### Surface energy, density of states near the Fermi level, work function and mean nearest-neighbour distance, films with (100) faces

Listed here are 7 films with (100) faces and their surface energy, density of states near the Fermi level, work function and mean nearest-neighbour distance, each value calculated by the unnamed code with PBEsol.

| crystal | crystal structure | film | surface energy (J/m²) | DOS within 0.2 eV of the Fermi level (states/eV per atom) | work function (eV) | mean nearest-neighbour distance (Å) |
|---|---|---|---|---|---|---|
| AlCu(100) | C2/m | 8.8 Å | 1.563 | 0.354 | 4.093 | 2.45 |
| ZnAl4Ni(100) | I422 | 12.1 Å | 1.319 | 0.443 | 4.287 | 2.44 |
| TlCu2Se2(100) | I4/mmm | 5.7 Å | 0.442 | 0.523 | 5.151 | 2.47 |
| ThRh2Si2(100) | I4/mmm | 6.1 Å | 2.128 | 0.826 | 4.133 | 2.50 |
| FeCo8(100) | I4/mmm | 11.1 Å | 2.969 | 1.133 | 4.506 | 2.38 |
| Nb2Ni(100) | I4/mcm | 12.3 Å | 2.760 | 1.170 | 3.774 | 2.52 |
| Rh2Ru5(100) | C2/m | 13.2 Å | 3.101 | 1.211 | 4.825 | 2.59 |

Crystals with a higher surface energy mostly have a higher density of states near the Fermi level, with some exceptions. AlCu(100) and TlCu2Se2(100) go against this: AlCu(100) has the higher surface energy (1.563 J/m² against 0.442 J/m²) but the lower density of states near the Fermi level (0.354 states/eV per atom against 0.523 states/eV per atom). Of all entries, Rh2Ru5(100) has the highest surface energy, 3.101 J/m², and TlCu2Se2(100) the lowest surface energy, 0.442 J/m².